## Crystals of space group R-3m that contain selenium, minimum direct gaps from calculation

The table lists the calculated minimum direct gaps of 10 crystals of space group R-3m that contain selenium, obtained with PW91 in FLEUR. The crystal structures were relaxed beforehand with PBEsol. Mean atomic mass is fixed by the formula and needs no calculation.

| crystal | mean atomic mass (u) | minimum direct gap (eV) |
|---|---|---|
| NaYSe2 | 67.5 | 2.7 |
| NaScSe2 | 56.5 | 1.9 |
| NaInSe2 | 73.9 | 1.3 |
| NaBiSe2 | 97.5 | 1.3 |
| LiBiSe2 | 93.5 | 1.0 |
| MgPbSe2 | 97.4 | 0.9 |
| CdPbSe2 | 119.4 | 0.7 |
| Pb2TeSe | 155.2 | 0.5 |
| Pb2SeS | 131.4 | 0.3 |
| Pb5Se2S3 | 129.0 | 0.3 |

For the 4 crystals that contain sodium, the mean minimum direct gap is 1.8 eV, against 0.6 eV for the others. Mean atomic mass and minimum direct gap tend to move in opposite directions, a higher mean atomic mass mostly going with a smaller minimum direct gap. Although the mean atomic mass of NaBiSe2 is higher than that of LiBiSe2 (97.5 u against 93.5 u), its minimum direct gap is larger (1.3 eV against 1.0 eV).